Calculated density and Young's modulus of crystals that contain selenium

Listed here are 8 crystals that contain selenium with their density and Young's modulus, all calculated with vdW-DF-cx using SIESTA.

```
crystal    structure  density (g/cm³)  Young's modulus (GPa)
Ca2SeS        P4/mmm             3.27                  94.47
Sn2SeS          R-3m             5.55                  78.59
PbSe       NiAs type             8.00                  63.04
SnSeS           P3m1             5.12                  53.70
SeS               C2             4.09                  48.02
SnSe2      CdI2 type             5.94                  46.17
PbSe            Cmcm             8.29                  38.85
HgSe     zinc blende             8.12                  18.84
```

On the whole, a higher Young's modulus goes with a lower density. The tendency does not hold for Sn2SeS and SeS. Here the crystal with the higher Young's modulus, Sn2SeS (78.59 GPa against 48.02 GPa), has the higher density (5.55 g/cm³ against 4.09 g/cm³). For the 4 crystals that contain sulfur, the density averages 4.51 g/cm³. The remaining entries average 7.59 g/cm³. Of the crystals listed, PbSe (Cmcm) has the highest density (8.29 g/cm³) and Ca2SeS the lowest density (3.27 g/cm³).